**Results for crystals of four elements: formation energy, density and volume per atom**

The table lists the formation energy, density and volume per atom of 11 crystals of four elements, which we calculate with r2SCAN in the unnamed plane-wave code.

```
crystal      structure  formation energy (eV/atom)  density (g/cm³)  volume per atom (Å³)
Ba6NO3F2          C2/m                      -2.524              5.9                21.737
Mg4CdTe4Se        R-3m                      -0.934              5.2                25.545
MgIn4HgS8        F-43m                      -0.865              4.9                22.959
Ga2AgAsSe2       I-4m2                      -0.491              5.5                24.224
ZrTaNbRu3         P4mm                      -0.428             11.3                16.321
BaAuSi2Ge         I4mm                      -0.397              7.2                21.506
ZrTaMo2Si8        C222                      -0.392              6.6                14.488
La4Mg3InAg8      Pm-3m                      -0.291              7.1                23.614
TiAlWMo          F-43m                      -0.158              9.5                15.537
HfNiSi2Ge2          C2                       0.030              7.8                15.485
TaNb5Co4Cu2     I4/mmm                       0.064              9.8                14.177
```

The table shows a tendency for the volume per atom to decrease as the formation energy increases. A comparison of Ga2AgAsSe2 and Ba6NO3F2 runs against this tendency. Ga2AgAsSe2 has the higher formation energy of the two (-0.491 eV/atom against -2.524 eV/atom), while its volume per atom (24.224 Å³) is larger than that of Ba6NO3F2 (21.737 Å³). The 3 crystals that contain tantalum have a mean volume per atom of 14.995 Å³, and the others have one of 21.326 Å³. The volume per atom spans from 14.177 Å³ for TaNb5Co4Cu2 to 25.545 Å³ for Mg4CdTe4Se.

Calculations of this kind leave open whether each crystal can actually be made, and some of the crystals exist only on paper.